**Computed distance to the site's neighbours, maximum gap near the Fermi level and change in volume per atom for a set of point defects in crystals that contain sulfur**

Calculations with PW91 in SIESTA supply the distance to the site's neighbours, maximum gap near the Fermi level and change in volume per atom of the 8 point defects in crystals that contain sulfur shown below.

```
crystal	crystal structure	defect	mean distance to neighbours (Å)	max. gap near the Fermi level (eV)	change in volume (%)
Zn2SeS	Pmn2_1	12.5% As	2.43	1.3	0.96
Cd2SeS	P3m1	16.7% Ag	2.64	0.2	-1.43
MgZn2Cd3S6	P3m1	Li-doped, cell of 36 atoms	2.40	1.6	-1.47
ZnS	Imm2	25% P, +0.75% biaxial strain in the (110) plane	2.33	2.2	0.42
Zn8SeS7	Pm	6.25% Al	2.34	1.7	1.59
CdZnS2	P3m1	Mg-doped, cell of 36 atoms	2.50	1.6	0.96
CdPb3S4	Pmmm	16.7% Sb	2.84	0.2	-1.28
Zn2HgS3	P6_3mc	In-doped, cell of 36 atoms	2.59	0.5	0.91
```

The maximum gap near the Fermi level generally decreases as the distance to the site's neighbours increases. Where the distance to the site's neighbours is larger, the maximum gap near the Fermi level is for the most part smaller. Compare Mg-doped CdZnS2 and Zn2SeS with 12.5% As: the distance to the site's neighbours is larger for Mg-doped CdZnS2 (2.50 Å against 2.43 Å), whereas the maximum gap near the Fermi level of Mg-doped CdZnS2 is larger (1.6 eV against 1.3 eV). This does not follow the tendency.